# Maximum atomic spin moment and gap between filled and empty levels computed for a set of point defects in crystals that contain sodium

Below are the calculated maximum atomic spin moment and gap between filled and empty levels of 9 point defects in crystals that contain sodium. The calculations used PBE as implemented in VASP. Structural relaxation was carried out in advance with PBEsol, and the values were calculated for those structures.

| crystal | crystal structure | defect | max. spin moment of an atom (μB) | gap between filled and empty levels (eV) |
|---|---|---|---|---|
| Na3VO4 | I-42m | Mo-doped, cell of 32 atoms | 0.59 | 0.34 |
| Na3BiO4 | Cmmm | 6.25% N, −0.8% biaxial strain in the (001) plane | 0.53 | 0.74 |
| NaLiNb2O6 | R3 | Cl-doped, cell of 40 atoms | 0.37 | 0.50 |
| K2Na3F5 | R-3m | H interstitial, cell of 31 atoms | 0.36 | 2.65 |
| BaNa4S2I2 | P4/mmm | 25% Te | 0.26 | 0.00 |
| Na6ICl5 | Cmmm | Na vacancy (site 1 of 4), cell of 23 atoms | 0.21 | 0.00 |
| NaLi2H3 | P-3m1 | Ca-doped, cell of 54 atoms | 0.21 | 0.00 |
| Na3SbO3 | I-43m | P-doped, cell of 28 atoms | 0.20 | 0.23 |
| NaLiTaNbO6 | R3 | Li vacancy, cell of 39 atoms | 0.07 | 0.00 |

In most pairs of crystals, the one with the larger maximum atomic spin moment also has the larger gap between filled and empty levels. A departure from this pattern is seen for Mo-doped Na3VO4 and the H interstitial in K2Na3F5. Their maximum atomic spin moments are 0.59 μB and 0.36 μB, so Mo-doped Na3VO4 has the larger maximum atomic spin moment, but the gaps between filled and empty levels are 0.34 eV and 2.65 eV, so the gap between filled and empty levels of Mo-doped Na3VO4 is smaller.